### Calculated values of substitution energy and distance to the site's neighbours for sulfur-doped crystals that contain bromine

Using GPAW with PBEsol, the substitution energy and distance to the site's neighbours were calculated for 8 sulfur-doped crystals that contain bromine, and the table below presents them side by side.

<table>
<tr><th>crystal</th><th>crystal structure</th><th>defect</th><th>substitution energy (eV)</th><th>mean distance to neighbours (Å)</th></tr>
<tr><td>Cs2BrCl</td><td>P4/mmm</td><td>S-doped, +1.2% biaxial strain in the (001) plane, cell of 32 atoms</td><td>3.241</td><td>3.8677</td></tr>
<tr><td>Cs2IBr</td><td>I4/mmm</td><td>S-doped, −0.8% biaxial strain in the (001) plane, cell of 32 atoms</td><td>3.237</td><td>3.7735</td></tr>
<tr><td>Rb2IBr</td><td>P4/mmm</td><td>S-doped, cell of 32 atoms</td><td>2.840</td><td>3.3967</td></tr>
<tr><td>Li2BrCl</td><td>Imma</td><td>S-doped, cell of 32 atoms</td><td>2.815</td><td>2.6069</td></tr>
<tr><td>Sr2H2BrCl</td><td>P4mm</td><td>S-doped, cell of 24 atoms</td><td>2.784</td><td>3.2907</td></tr>
<tr><td>Ge4P2BrCl</td><td>–</td><td>S-doped, sheet, cell of 32 atoms</td><td>1.211</td><td>2.3198</td></tr>
<tr><td>Na4PBr</td><td>R-3m</td><td>S-doped, cell of 24 atoms</td><td>0.552</td><td>2.9289</td></tr>
<tr><td>MoAsBr</td><td>–</td><td>S-doped, sheet, cell of 36 atoms</td><td>-0.691</td><td>2.3510</td></tr>
</table>

If we order the crystals by substitution energy, we see that those with a higher substitution energy mostly also have a larger distance to the site's neighbours, though not in every case. Compare S-doped Li2BrCl with S-doped Sr2H2BrCl: S-doped Li2BrCl has the higher substitution energy, 2.815 eV against 2.784 eV, while its distance to the site's neighbours of 2.6069 Å is smaller than the 3.2907 Å of S-doped Sr2H2BrCl. The substitution energy ranges from -0.691 eV for S-doped MoAsBr up to 3.241 eV for S-doped Cs2BrCl, so these two crystals mark the lowest and the highest substitution energy in the table. Although S-doped Rb2IBr and S-doped Li2BrCl hardly differ in substitution energy (2.840 eV and 2.815 eV), they are clearly apart in distance to the site's neighbours, the values being 3.3967 Å for S-doped Rb2IBr and 2.6069 Å for S-doped Li2BrCl.

All defects are taken to be neutral, and the energies are given for atoms exchanged with the pure elements.